The defect formation energy and maximum shift of a host atom of 6 point defects in crystals that contain tellurium are given in the table below. None of these values is measured: each was calculated with PET-MAD-S 1.6+D3(BJ) in UPET.

\begin{tabular}{lrrrr}
\hline
crystal & crystal structure & defect & defect formation energy (eV) & max. shift of a host atom (Å) \\
\hline
WMoTeSe3 & P3m1 & Te-on-Se antisite (site 3 of 3), cell of 24 atoms & 0.734 & 0.1 \\
Bi3SbTe6 & R3m & Te interstitial, cell of 31 atoms & 1.512 & 1.1 \\
Bi2Sb4Te9 & Cm & Bi vacancy (site 2 of 2), cell of 29 atoms & 1.923 & 0.6 \\
Bi4Te3Se3 & R3m & Se vacancy (site 1 of 3), cell of 29 atoms & 2.235 & 0.1 \\
Cd5HgTe6 & P3m1 & Te-on-Cd antisite (site 5 of 5), cell of 36 atoms & 2.555 & 0.3 \\
Al4TeSe2S & P3m1 & S vacancy, cell of 31 atoms & 4.551 & 0.2 \\
\hline
\end{tabular}

In this table there is no clear relationship between the maximum shift of a host atom and the defect formation energy. Of the crystals in the table, the S vacancy in Al4TeSe2S has the highest defect formation energy (4.551 eV) and the Te-on-Se antisite in WMoTeSe3 has the lowest defect formation energy (0.734 eV).

Each defect is neutral, and its energy is calculated for atoms exchanged with the pure elements.